For 6 crystals that contain germanium, the band gaps listed in the table are results of calculations carried out with GPAW with local orbitals at the PW91 level. The structures had been optimised beforehand with PBEsol, a different method from that of the present calculations. The mean atomic mass given in the table is not a calculated result but follows directly from the chemical formula.

| crystal | band gap (eV) | mean atomic mass (u) |
|---|---|---|
| Pt2Ge (P6_3/mmc) | 0.00 | 154 |
| Pd2Ge (P6_3/mmc) | 0.00 | 95 |
| Si6Ge3Sn2C (P1) | 0.00 | 53 |
| HfSiGeO6 (P2) | 4.48 | 42 |
| SiGeSnO6 (P2) | 2.92 | 35 |
| ZrSiGeO6 (P2) | 4.57 | 32 |

Averaged over the 3 crystals that contain oxygen, the band gap is 3.99 eV, while the other crystals average 0.00 eV. On the whole, the mean atomic mass and the band gap move in opposite directions: where the mean atomic mass is higher, the band gap is usually smaller. One departure from the trend concerns HfSiGeO6 and SiGeSnO6. Although the mean atomic mass of HfSiGeO6 is higher, at 42 u compared with 35 u, its band gap is larger, 4.48 eV against 2.92 eV.